The table lists the Fermi velocities of 6 crystals of space group P-6m2 that contain nitrogen, calculated with LDA in Quantum ESPRESSO 7.5. Structural relaxation had been carried out with PBE+D3(BJ) before the present calculations. Unlike the other columns, the mean atomic mass is derived from the formula rather than calculated.

| crystal | mean atomic mass (u) | mean Fermi velocity (×10⁵ m/s) |
|---|---|---|
| In2PN | 69 | 2.3 |
| HgSiN2 | 64 | 4.1 |
| BePbN2 | 61 | 2.1 |
| ZnGeN2 | 42 | 3.4 |
| ZnSiN2 | 30 | 5.2 |
| AlPN2 | 21 | 5.0 |

ZnSiN2 has the highest Fermi velocity in the table, and BePbN2 has the lowest Fermi velocity. The Fermi velocity mostly decreases as the mean atomic mass increases. Compared with BePbN2, In2PN has a higher mean atomic mass (69 u against 61 u) but a higher Fermi velocity (2.3 ×10⁵ m/s against 2.1 ×10⁵ m/s), contrary to the trend.